Calculated values of maximum atomic spin moment and volume per atom across crystals of two elements

The table that follows reports the maximum atomic spin moment and volume per atom of 7 crystals of two elements, each calculated with PBE in VASP.

| crystal | max. spin moment of an atom (μB) | volume per atom (Å³) |
|---|---|---|
| Fe5Ni (R-3m) | 2.816 | 13.782 |
| ErS (P6_3/mmc) | 2.245 | 26.992 |
| PrMg3 (Fm-3m) | 2.107 | 25.392 |
| CoRh (Fd-3m) | 1.887 | 12.803 |
| VGe3 (Pm-3n) | 1.562 | 16.556 |
| CuF2 (P2_1/c) | 0.731 | 12.021 |
| CoTc (C2/m) | 0.291 | 12.377 |

Crystals with a larger maximum atomic spin moment tend to have a larger volume per atom as well. Compare Fe5Ni with PrMg3. The maximum atomic spin moment is larger for Fe5Ni (2.816 μB against 2.107 μB), but the volume per atom of Fe5Ni is smaller (13.782 Å³ against 25.392 Å³).